# Crystals that contain cadmium: mean nearest-neighbour distance and band gap

For 15 crystals that contain cadmium, mean nearest-neighbour distance and band gap were calculated with r2SCAN+D3(BJ) using GPAW 26.7.0. The results are tabulated below.

```
crystal             mean nearest-neighbour distance (Å)  band gap (eV)
CdZnS2 (P-4m2)                                     2.38          1.965
BeCd2Se3 (P3m1)                                    2.43          1.486
ZnCdSe2 (R3m)                                      2.49          1.234
ZnCdSe2 (P-4m2)                                    2.50          1.352
CdS (zinc blende)                                  2.53          1.550
MgCdSe2 (P3m1)                                     2.58          1.949
CdAu2SiTe4 (I-42m)                                 2.63          0.000
CdSe (P6_3/mmc)                                    2.64          0.689
CaCd2P2 (P-3m1)                                    2.68          1.383
ZnCdTe2 (P-4m2)                                    2.68          1.449
CdHgTeSe (Pmm2)                                    2.71          0.192
CdSnTeSe (P-6m2)                                   2.76          0.000
MgCdTe2 (P-4m2)                                    2.79          2.082
CdTe (zinc blende)                                 2.81          1.239
CdI2 (P6_3mc)                                      3.00          2.674
```

The 6 crystals that contain tellurium have a mean band gap of 0.827 eV, the others one of 1.587 eV. In this set, the band gap does not follow the mean nearest-neighbour distance in any clear way.